**Maximum atomic spin moment and density of states near the Fermi level of point defects in crystals that contain titanium**

The table below contains 8 point defects in crystals that contain titanium. For each of them it gives the maximum atomic spin moment and density of states near the Fermi level, which were calculated with LDA using SIESTA 5.4.2. Before these calculations, all structures were relaxed with a different method, PBEsol.

| crystal | crystal structure | defect | max. spin moment of an atom (μB) | DOS within 0.4 eV of the Fermi level (states/eV per atom) |
|---|---|---|---|---|
| Ti3AlCu6 | Amm2 | 8.33% Co | 0.00 | 0.678 |
| Ti2Al3Co | P4mm | 16.7% Zn | 0.01 | 0.754 |
| ZrTiF6 | Fm-3m | Sc-doped, cell of 32 atoms | 1.29 | 0.479 |
| ZrHfTiN3 | P3m1 | Cr-doped, cell of 24 atoms | 1.52 | 0.365 |
| Sr2TiFeO6 | P4/mmm | Pt-doped, cell of 40 atoms | 2.92 | 0.176 |
| Ti2Nb2CN3 | Pmmm | V-doped, cell of 32 atoms | 0.77 | 0.444 |
| TiWCN | P3m1 | 25% Zr | 0.00 | 0.468 |
| TiTaAl3Co3 | P-4m2 | Ti-on-Ta antisite, cell of 32 atoms | 0.01 | 1.037 |

The Ti-on-Ta antisite in TiTaAl3Co3 has the highest density of states near the Fermi level in this set, 1.037 states/eV per atom, while Pt-doped Sr2TiFeO6 has the lowest, 0.176 states/eV per atom. As a general tendency, the maximum atomic spin moment is smaller where the density of states near the Fermi level is higher. Ti2Al3Co with 16.7% Zn and TiWCN with 25% Zr go against this tendency. The density of states near the Fermi level of Ti2Al3Co with 16.7% Zn (0.754 states/eV per atom) is higher than that of TiWCN with 25% Zr (0.468 states/eV per atom), yet its maximum atomic spin moment (0.01 μB) is larger than the maximum atomic spin moment of TiWCN with 25% Zr (0.00 μB).